Table of density of states near the Fermi level, layer spacing, energy above the bulk and work function for sheets that contain tungsten

This table contains 10 sheets that contain tungsten together with their density of states near the Fermi level, layer spacing, energy above the bulk and work function, each calculated with PBE+D3(BJ) as implemented in GPAW 26.7.0.

```
crystal        form  DOS within 0.2 eV of the Fermi level (states/eV per atom)  layer spacing (Å)  energy above the bulk (J/m²)  work function (eV)
Nb2WMoS8   2 layers                                                       0.48              5.896                         0.620                 6.0
Ta2WS6     2 layers                                                       0.54              5.952                         0.578                 5.9
VWS4       2 layers                                                       0.52              5.918                         0.620                 5.9
TaW3S8     2 layers                                                       0.31              5.948                         0.615                 5.7
WS2        2 layers                                                       0.26              6.069                         0.572                 5.6
WMo3Te7Se  2 layers                                                       0.30             13.262                         0.591                 4.4
WTe2       3 layers                                                       0.21              6.839                         0.589                 4.4
W4Te7Se    2 layers                                                       0.22             13.573                         0.583                 4.3
WSeC       2 layers                                                       0.34              6.487                         0.732                 4.3
ReW2S6     2 layers                                                       0.48              6.049                         0.617                 4.0
```

W4Te7Se has the largest layer spacing of all entries, 13.573 Å, while Nb2WMoS8 has the smallest layer spacing, 5.896 Å. A larger layer spacing is mostly accompanied by a smaller work function in this table. An exception is WMo3Te7Se: its layer spacing is larger than that of ReW2S6 (13.262 Å against 6.049 Å), yet its work function is larger (4.4 eV against 4.0 eV).